## Minimum direct gap and mean nearest-neighbour distance in crystals of space group P3m1

For 17 crystals of space group P3m1 I give here the minimum direct gap and mean nearest-neighbour distance. The values come from my own calculations with r2SCAN+D3(BJ), run in VASP 6.6.1. Of the quantities listed, only the mean atomic mass is not a calculated value, because it is given by the formula.

| crystal | mean atomic mass (u) | minimum direct gap (eV) | mean nearest-neighbour distance (Å) |
|---|---|---|---|
| ZnSiN2 | 30.37 | 1.230 | 1.772 |
| Mo2TeS3 | 69.28 | 0.908 | 2.460 |
| ZrHfSe2S2 | 81.96 | 1.554 | 2.591 |
| W4Se7S | 110.02 | 1.120 | 2.510 |
| ZnCd5Se3S3 | 80.04 | 1.192 | 2.524 |
| HfSnSeS3 | 78.73 | 1.596 | 2.578 |
| ZnCdO2 | 52.45 | 0.401 | 2.014 |
| Ti2Sn2SeS7 | 53.05 | 0.339 | 2.508 |
| W2Mo2SeS7 | 71.91 | 1.219 | 2.414 |
| GaIn3Te2S2 | 91.69 | 0.884 | 2.637 |
| Ga6In2Se5S3 | 71.19 | 1.132 | 2.456 |
| HfSnSe3S | 94.36 | 1.647 | 2.644 |
| Mo2Se3S | 76.81 | 1.214 | 2.486 |
| ZrHfSnS6 | 64.53 | 1.937 | 2.555 |
| Mo2TeSe2S | 84.92 | 0.749 | 2.523 |
| Pt4SeS7 | 90.31 | 0.950 | 2.395 |
| SbTeI | 125.42 | 1.054 | 3.055 |

- No crystal here exceeds the mean nearest-neighbour distance of SbTeI, which is 3.055 Å, and none falls below that of ZnSiN2, which is 1.772 Å.
- On the whole, the mean atomic mass is higher where the mean nearest-neighbour distance is larger.
- The tendency does not hold for ZrHfSnS6 and Pt4SeS7: with 2.555 Å the mean nearest-neighbour distance of ZrHfSnS6 is larger than the 2.395 Å of Pt4SeS7, while the mean atomic mass of ZrHfSnS6, 64.53 u, is lower than that of Pt4SeS7, 90.31 u.
- The mean nearest-neighbour distance hardly differs between W4Se7S (2.510 Å) and Ti2Sn2SeS7 (2.508 Å), yet the mean atomic mass does: 110.02 u against 53.05 u.